Table entries give the formation energy, band gap, density and mean nearest-neighbour distance for 9 crystals of four elements. These values come from BLYP+D3(BJ) calculations carried out in SIESTA. The band gaps obtained with BLYP+D3(BJ) usually fall below the measured ones.

```
crystal	formation energy (eV/atom)	band gap (eV)	density (g/cm³)	mean nearest-neighbour distance (Å)
AlGa3TlN5 (R3m)	-0.589	0.000	6.678	1.97
AlGa3TlAs5 (R3m)	-0.266	0.000	5.477	2.49
In6SbAs4P (Cm)	-0.187	0.000	5.328	2.64
AlGa3TlSb5 (R3m)	-0.054	0.000	5.633	2.69
AlInSbAs (Pmm2)	-0.257	0.261	4.893	2.59
AlGa3TlP5 (R3m)	-0.333	0.398	4.509	2.39
Sr6GeCO2 (Imm2)	-1.509	0.736	4.521	2.59
Mg2ZnCdTe4 (P3m1)	-0.591	1.254	4.754	2.73
Mg3TeSeS (Imm2)	-1.352	2.366	3.254	2.54
```

A higher density usually goes together with a smaller band gap in this table. The tendency does not hold for Mg2ZnCdTe4 and AlGa3TlP5: Mg2ZnCdTe4 has the higher density, 4.754 g/cm³ against 4.509 g/cm³, but a larger band gap, 1.254 eV against 0.398 eV. Averaged over the 5 crystals that contain aluminium, the band gap is 0.132 eV. The remaining crystals average 1.089 eV.